For 11 crystals of 6 elements, I calculated the band gaps with r2SCAN in VASP, and the results are in the table below. These calculations start from structures that had already been relaxed with PBEsol. Unlike the other columns, the mean atomic mass is simply worked out from the formula.

```
crystal                  band gap (eV)  mean atomic mass (u)
Zn2CdHgP2BrCl (Cm)                 1.7                  77.6
AlGa2InBiSbAs2 (Pm)                0.0                  95.2
SrCaH4C2Cl2O6 (Cm)                 4.0                  20.2
BaLi2MgAsPO8 (P3)                  5.1                  29.2
Li4H8I2BrClO4 (Pm)                 4.8                  23.4
ZrHfTa2Nb2V2C8 (R3m)               0.0                  63.5
Li4TaNbVBiO12 (R3)                 2.0                  37.7
Ba2ZrHf2TiPb2O12 (Fmmm)            3.2                  68.9
Sr2ZrTi2SnPb2O12 (I4mm)            2.2                  54.4
Rb2ZnCdH4I6O2 (P1)                 3.3                  71.6
Li4H8IBr2ClO4 (Pm)                 4.9                  21.1
```

Broadly speaking, a crystal with a larger band gap has a lower mean atomic mass, but the pattern is not strict. Against this, BaLi2MgAsPO8 has a larger band gap than SrCaH4C2Cl2O6 (5.1 eV against 4.0 eV), while its mean atomic mass is higher: 29.2 u against 20.2 u. Taking the 8 crystals that contain oxygen, the mean band gap is 3.7 eV, against 0.6 eV for the rest.